Crystals that contain lithium: minimum direct gap and Debye temperature

We calculate the minimum direct gap and Debye temperature of 8 crystals that contain lithium with LDA in ABINIT and collect the values in the table below.

| crystal | minimum direct gap (eV) | elastic Debye temperature (K) |
|---|---|---|
| LiF (rock salt) | 9.75 | 785.05 |
| LiH (rock salt) | 2.54 | 1237.94 |
| LiZnN (half-Heusler) | 0.99 | 694.67 |
| LiAgS (half-Heusler) | 0.42 | 289.71 |
| NaLi2As (Heusler) | 1.83 | 419.97 |
| LiZnP (half-Heusler) | 1.76 | 523.48 |
| LiZnAs (half-Heusler) | 0.77 | 401.66 |
| LiBeSb (P4/nmm) | 0.87 | 301.07 |

LiH has the highest Debye temperature in the table, 1237.94 K, and LiAgS the lowest, 289.71 K. Crystals with a larger minimum direct gap mostly have a higher Debye temperature as well. NaLi2As breaks the pattern relative to LiZnN. Its minimum direct gap is larger (1.83 eV against 0.99 eV), and still its Debye temperature is lower (419.97 K against 694.67 K). Along LiZnN 694.67 K, LiZnP 523.48 K, LiZnAs 401.66 K, one element descends its group and the Debye temperature falls step by step.